**Mean nearest-neighbour distance and band gap of crystals of space group R32**

For 10 crystals of space group R32, we compute the mean nearest-neighbour distance and band gap with r2SCAN, using VASP 6.6.1, and collect the results in the table below.

| crystal | mean nearest-neighbour distance (Å) | band gap (eV) |
|---|---|---|
| AgAu5 | 2.887 | 0.00 |
| Ba3Al3SiGe2 | 2.860 | 0.00 |
| W3P2N | 2.351 | 0.00 |
| TaMo2N3 | 2.192 | 0.00 |
| Ta2VN3 | 2.169 | 0.00 |
| ZrIn2PbO6 | 2.090 | 2.28 |
| Na3LiTa4O12 | 2.041 | 3.38 |
| CaZrAl2O6 | 1.933 | 4.19 |
| CaHfAl2O6 | 1.929 | 4.53 |
| CaTiAl2O6 | 1.891 | 2.49 |

At 2.887 Å, the mean nearest-neighbour distance of AgAu5 is the largest mean nearest-neighbour distance in the table. The smallest mean nearest-neighbour distance belongs to CaTiAl2O6, with 1.891 Å. As a rule, the table shows a smaller mean nearest-neighbour distance for crystals whose band gap is larger. Compared with CaTiAl2O6, CaZrAl2O6 goes against the trend. It has a larger band gap, 4.19 eV instead of 2.49 eV, and still its mean nearest-neighbour distance of 1.933 Å is larger than the 1.891 Å of CaTiAl2O6. The series CaTiAl2O6 1.891 Å, CaZrAl2O6 1.933 Å, CaHfAl2O6 1.929 Å replaces one element by the next one down its group, yet the mean nearest-neighbour distance does not change in one direction throughout.